# Results for crystals of four elements, volume per atom, minimum direct gap, effective electron mass and effective hole mass

Here are the calculated volume per atom, minimum direct gap, effective electron mass and effective hole mass for 9 crystals of four elements, obtained with rVV10 in VASP.

| crystal | structure | volume per atom (Å³) | minimum direct gap (eV) | electron mass (mₑ) | hole mass (mₑ) |
|---|---|---|---|---|---|
| InBi2SbS6 | R3m | 25.431 | 0.604 | 0.2 | 0.70 |
| HfPtPbO4 | I4mm | 14.749 | 0.661 | 0.3 | 0.53 |
| ScGeSb3S7 | P3m1 | 23.750 | 0.681 | 0.3 | 0.88 |
| HfSnN2F2 | P-4m2 | 12.368 | 1.492 | 0.3 | 1.63 |
| BaMoGeO6 | P312 | 15.017 | 1.551 | 0.8 | 3.00 |
| MgGeSn2O4 | Pm | 17.500 | 1.937 | 0.4 | 1.17 |
| SrCaTeS | R3m | 30.078 | 2.186 | 0.4 | 0.41 |
| HfTiN2F2 | P-4m2 | 10.998 | 2.300 | 3.1 | 1.13 |
| H4CN2O | P-42_1m | 8.720 | 4.748 | 0.7 | 4.74 |

- The volume per atom is largest for SrCaTeS (30.078 Å³) and smallest for H4CN2O (8.720 Å³).
- There is a tendency for the volume per atom to be smaller in crystals whose effective hole mass is larger.
- An exception is BaMoGeO6: its effective hole mass is larger than that of HfTiN2F2 (3.00 mₑ against 1.13 mₑ), yet its volume per atom is larger (15.017 Å³ against 10.998 Å³).
- For the 3 crystals that contain sulfur, the volume per atom averages 26.420 Å³. The remaining crystals average 13.225 Å³.